**A table of outward shift of the neighbours, maximum shift of a host atom and defect formation energy for point defects in crystals that contain sulfur**

This table lists the outward shift of the neighbours, maximum shift of a host atom and defect formation energy of 17 point defects in crystals that contain sulfur. All values were calculated with PBE+D3(BJ) in the unnamed plane-wave code.

```
crystal       crystal structure                                               defect  mean outward shift of neighbours (Å)  max. shift of a host atom (Å)  defect formation energy (eV)
GeSeS                      P2/m                         Se vacancy, cell of 23 atoms                                   0.2                          0.320                          0.78
NbSeS                      P3m1            S vacancy (site 1 of 4), cell of 35 atoms                                   0.2                          0.455                          3.02
SiGe2SnSe4S4                 Pm  S vacancy (next to 2 Ge and 1 Sn), cell of 23 atoms                                   0.1                          0.810                          1.20
HfTeS                      P3m1     Te-on-S antisite (site 3 of 4), cell of 36 atoms                                   0.1                          0.158                          1.45
Ti2SeS3                    P3m1                         Se vacancy, cell of 23 atoms                                   0.1                          0.108                          2.69
Hf2Te2SeS                    Cm            S vacancy (site 1 of 2), cell of 23 atoms                                   0.1                          0.082                          4.60
Zr3Se4S2                  P-3m1                   Se-on-S antisite, cell of 36 atoms                                   0.0                          0.041                          0.52
HfSn3S8                      Cm            S vacancy (site 8 of 8), cell of 23 atoms                                   0.0                          0.585                          1.77
TiNbS4                    P-6m2                  Nb-on-Ti antisite, cell of 24 atoms                                   0.0                          0.027                          0.57
Ga3InS4                    P3m1           Ga vacancy (site 1 of 3), cell of 31 atoms                                   0.0                          0.810                          3.38
NbWTeS3                    P3m1                         Te vacancy, cell of 23 atoms                                   0.0                          0.516                          0.72
W3MoS8                     Imm2            W vacancy (site 1 of 2), cell of 23 atoms                                   0.0                          0.045                          6.67
HfNbS4                    P-3m1                         Nb vacancy, cell of 23 atoms                                   0.0                          0.181                          4.93
ZrTiS4                    P-3m1                         Zr vacancy, cell of 23 atoms                                   0.0                          0.044                          8.92
VW3S8                      Pmm2      V-on-W antisite (site 2 of 3), cell of 24 atoms                                  −0.1                          0.053                          0.00
ScBiTe2S                    R3m    Te-on-Bi antisite (site 2 of 2), cell of 30 atoms                                  −0.1                          0.088                          0.90
TiSnS4                    P-3m1                         Sn vacancy, cell of 23 atoms                                  −0.3                          1.761                          3.44
```

In this table, knowing the maximum shift of a host atom of a crystal tells you little about its defect formation energy. The two are not clearly linked. The mean maximum shift of a host atom is 1.052 Å for the 3 crystals that contain tin. It is 0.209 Å for the others in the table.